Calculated density, maximum atomic spin moment and volume per atom of crystals that contain hydrogen

The table lists the density, maximum atomic spin moment and volume per atom of 12 crystals that contain hydrogen, calculated with PBE in GPAW 26.7.0. The mean atomic mass listed in the table follows from the formula of each crystal rather than from the computed results.

<table>
<tr><th>crystal</th><th>structure</th><th>density (g/cm³)</th><th>max. spin moment of an atom (μB)</th><th>volume per atom (Å³)</th><th>mean atomic mass (u)</th></tr>
<tr><td>HfVH3</td><td>Cmcm</td><td>8.871</td><td>0.517</td><td>8.7</td><td>46</td></tr>
<tr><td>FeHSe2</td><td>Pnnm</td><td>6.208</td><td>0.794</td><td>14.4</td><td>54</td></tr>
<tr><td>K2OsH5Br</td><td>I4mm</td><td>3.558</td><td>1.077</td><td>18.3</td><td>39</td></tr>
<tr><td>CoRuH3</td><td>Cmcm</td><td>7.790</td><td>1.444</td><td>7.0</td><td>33</td></tr>
<tr><td>ZrFeH2</td><td>Cmmm</td><td>6.808</td><td>1.592</td><td>9.1</td><td>37</td></tr>
<tr><td>MgFeSn2H6</td><td>Amm2</td><td>4.533</td><td>1.619</td><td>11.9</td><td>32</td></tr>
<tr><td>K2FeAgH6</td><td>P4/mmm</td><td>3.334</td><td>2.160</td><td>12.3</td><td>25</td></tr>
<tr><td>CoH2SeO5</td><td>C2/c</td><td>3.638</td><td>2.550</td><td>11.2</td><td>24</td></tr>
<tr><td>CsKMnH6</td><td>F-43m</td><td>2.366</td><td>3.005</td><td>18.2</td><td>26</td></tr>
<tr><td>KCrH3</td><td>cubic perovskite</td><td>2.634</td><td>3.405</td><td>11.9</td><td>19</td></tr>
<tr><td>MnHI</td><td>P6_3/mmc</td><td>3.909</td><td>4.289</td><td>25.9</td><td>61</td></tr>
<tr><td>MnH4Br2O2</td><td>C2/m</td><td>2.854</td><td>4.370</td><td>16.2</td><td>28</td></tr>
</table>

Crystals with a higher density tend to have a smaller maximum atomic spin moment. One deviation is found for MgFeSn2H6 and K2OsH5Br. The density is 4.533 g/cm³ for MgFeSn2H6 and 3.558 g/cm³ for K2OsH5Br, while the maximum atomic spin moment is 1.619 μB and 1.077 μB, so the maximum atomic spin moment of MgFeSn2H6 is larger despite its higher density. The largest maximum atomic spin moment in the table is found for MnH4Br2O2 (4.370 μB), the smallest for HfVH3 (0.517 μB). A mean maximum atomic spin moment of 3.888 μB is obtained for the 3 crystals that contain manganese, compared with 1.684 μB for the others. With PBE, volumes usually come out slightly too large, so the densities are slightly too low. Calculations of this kind do not show whether all of these crystals can be made. Some of them exist only on paper.